### Minimum direct gaps of crystals of space group I4/mmm that contain oxygen

We calculated minimum direct gaps for 11 crystals of space group I4/mmm that contain oxygen with PBE, using VASP. The table gives the results. The crystal structures were relaxed beforehand with PBEsol. The mean atomic mass is derived from the formula rather than computed.

```
crystal,minimum direct gap (eV),mean atomic mass (u)
Zr2Pb3O7,2.104,76.3
Ba2Zn3As2O2,0.386,72.5
Ba2Ca3As2O2,1.150,64.1
Ta2O5,1.690,63.1
Sr2HfO4,3.832,59.7
La2MgO4,3.073,52.3
Sr2SnO4,3.300,51.1
Sr2TiO4,2.166,41.0
Mg2CdO3,2.566,34.8
Mg3Zn2O5,3.207,28.4
Mg2ZnO3,3.400,27.0
```

The minimum direct gap and the mean atomic mass largely run against each other: a larger minimum direct gap usually comes with a lower mean atomic mass. Sr2HfO4 departs from this. Its minimum direct gap is larger than that of Mg2CdO3 (3.832 eV against 2.566 eV), yet its mean atomic mass is higher (59.7 u against 34.8 u). The tendency also fails for Zr2Pb3O7 and Ba2Ca3As2O2. With minimum direct gap values of 2.104 eV and 1.150 eV, Zr2Pb3O7 has the larger minimum direct gap, yet its mean atomic mass, 76.3 u, is higher than that of Ba2Ca3As2O2, 64.1 u. Sr2HfO4 has the largest minimum direct gap in the table, 3.832 eV. The smallest minimum direct gap, 0.386 eV, belongs to Ba2Zn3As2O2.